The band gap, effective hole mass and formation energy below were calculated for 12 crystals that contain selenium with PBE+D3(BJ), using SIESTA. Mean atomic masses come from the formulas, not from the calculations. With PBE+D3(BJ), band gaps typically come out smaller than in measurements.

```
crystal,structure,band gap (eV),hole mass (mₑ),formation energy (eV/atom),mean atomic mass (u)
GaInSe2,Pmn2_1,0.43,0.14,-0.54,85.62
Al2GaInTeSe3,Cm,1.04,0.29,-0.53,75.38
Al3Ga2InSe4S2,Cm,1.25,0.36,-0.69,59.60
Zn6Te4SeS,C222,1.16,0.22,-0.38,84.48
ZnIn2Te2Se2,Fmm2,0.42,0.15,-0.41,101.17
Sn4Se3S5,Pm,0.78,0.67,-0.50,72.67
GaInSeS,R3m,0.59,0.22,-0.57,73.89
ZnIn2Te3Se,Cm,0.58,0.17,-0.35,108.11
AlGaInSe2S,Cm,1.14,0.33,-0.66,66.92
Al2GaSe2S,Cm,1.23,0.40,-0.73,52.28
Sb2Se3,Pnma,0.80,0.43,-0.28,96.09
Sn3Se2S4,Cm,0.86,1.06,-0.49,71.37
```

- Band gap and mean atomic mass mostly run opposite: a larger band gap usually comes with a lower mean atomic mass.
- Zn6Te4SeS and Sn4Se3S5 are an exception. With 1.16 eV against 0.78 eV, Zn6Te4SeS has the larger band gap, yet its mean atomic mass of 84.48 u is higher than the 72.67 u of Sn4Se3S5.
- Sb2Se3 and GaInSeS are another exception: Sb2Se3 has the larger band gap (0.80 eV against 0.59 eV), but its mean atomic mass is higher (96.09 u against 73.89 u).
- Crystals that contain aluminium (4 in the table) average 1.17 eV in band gap, the rest 0.70 eV.